**Crystals of four elements and their densities of states near the Fermi level**

The densities of states near the Fermi level shown here for 9 crystals of four elements were obtained by calculation, with PBE as the method and FLEUR as the program. For the structures themselves we relied on a previous relaxation with PBEsol. The mean atomic mass in the table is taken from the formula rather than from the calculations.

```
crystal	structure	mean atomic mass (u)	DOS within 0.2 eV of the Fermi level (states/eV per atom)
Al3NiIrRu	P3m1	72.15	0.40
Al4Ni3Cu2Ir	P3m1	60.33	0.51
TiNbCN	P-6m2	41.70	0.45
Sr2FeCoO6	P4/mmm	38.60	0.35
CoCuAgSn	Pmm2	87.26	0.44
HfTiMoN3	Imm2	60.72	0.40
Cd2Hg2SO3	P4/mmm	88.26	0.14
YHfCu2Si4	P4mm	63.35	0.43
Hf2W2CN3	P-6m2	97.34	0.45
```

The density of states near the Fermi level spans from 0.14 states/eV per atom for Cd2Hg2SO3 up to 0.51 states/eV per atom for Al4Ni3Cu2Ir. Knowing the density of states near the Fermi level of a crystal in this table tells us little about its mean atomic mass. Averaged over the 3 crystals that contain copper, the density of states near the Fermi level comes to 0.46 states/eV per atom. For the remaining crystals the mean is 0.36 states/eV per atom.